The table below lists the band gaps of 8 crystals of space group P4/mmm that contain chlorine, as calculated with PBE in VASP 6.6.1. Unlike the other columns, the mean atomic mass is not calculated but obtained from the formula of each crystal.

| crystal | mean atomic mass (u) | band gap (eV) |
|---|---|---|
| SmY2ClO4 | 53.5 | 0.0 |
| K2WCl2F4 | 45.4 | 0.0 |
| Mg2SnPCl3 | 43.5 | 0.0 |
| NaCuCl2 | 39.4 | 0.3 |
| CsSnICl2 | 89.9 | 0.5 |
| Rb2LiBiCl6 | 60.0 | 1.5 |
| CsPbI2Cl | 125.9 | 1.6 |
| CsRbBrCl | 83.4 | 4.4 |

A larger band gap is generally accompanied by a higher mean atomic mass in this table. Consider, as a counterexample, NaCuCl2 and SmY2ClO4. The band gap is 0.3 eV for NaCuCl2 and 0.0 eV for SmY2ClO4, whereas the mean atomic mass is 39.4 u and 53.5 u, so the mean atomic mass of NaCuCl2 is lower despite its larger band gap. The 3 crystals that contain caesium have a mean band gap of 2.2 eV, the others one of 0.4 eV.